# Films with (010) faces compared by mean nearest-neighbour distance, surface energy and electron affinity

Computed with PBE (GPAW): mean nearest-neighbour distance, surface energy and electron affinity for 13 films with (010) faces.

```
crystal           crystal structure    film  mean nearest-neighbour distance (Å)  surface energy (J/m²)  electron affinity (eV)
Ge2SnN4(010)                 P2_1/m   4.8 Å                                 1.86                  1.732                   5.807
AlB2N3(010)                      Cm   6.6 Å                                 1.54                  1.343                   2.841
SnO2(010)                      Pbcn   5.8 Å                                 2.01                  1.268                   6.239
TaNbSe3(010)                 P2_1/m   5.2 Å                                 2.53                  0.662                   4.285
CdP2(010)                    Pna2_1   8.2 Å                                 2.33                  0.661                   4.139
KYC4(010)                      C2/m   9.7 Å                                 1.75                  0.624                   3.036
Si3Ge3SnC(010)                   Cm   3.8 Å                                 2.14                  0.610                   4.180
Al2GaIn2As5(010)                 Cm   4.2 Å                                 2.47                  0.448                   3.615
Na2S(010)                      Pnma   6.5 Å                                 2.67                  0.421                   2.316
Cu2SnS3(010)                     Cc  17.5 Å                                 2.32                  0.390                   4.902
ZnHg2Te3(010)                  Imm2  13.8 Å                                 2.73                  0.122                   4.426
CdSn2Te2Se(010)              P2_1/m   8.8 Å                                 2.83                  0.119                   4.080
Pb3TeSeS(010)                  Imm2  12.6 Å                                 2.88                  0.086                   3.465
```

Crystals with a larger mean nearest-neighbour distance mostly have a lower surface energy. One exception is TaNbSe3(010). Its mean nearest-neighbour distance is larger than that of Si3Ge3SnC(010) (2.53 Å vs 2.14 Å), but its surface energy is higher (0.662 J/m² vs 0.610 J/m²). Averaged over the 3 crystals that contain tellurium, the surface energy is 0.109 J/m², against 0.816 J/m² for the rest. The highest surface energy belongs to Ge2SnN4(010) (1.732 J/m²) and the lowest to Pb3TeSeS(010) (0.086 J/m²).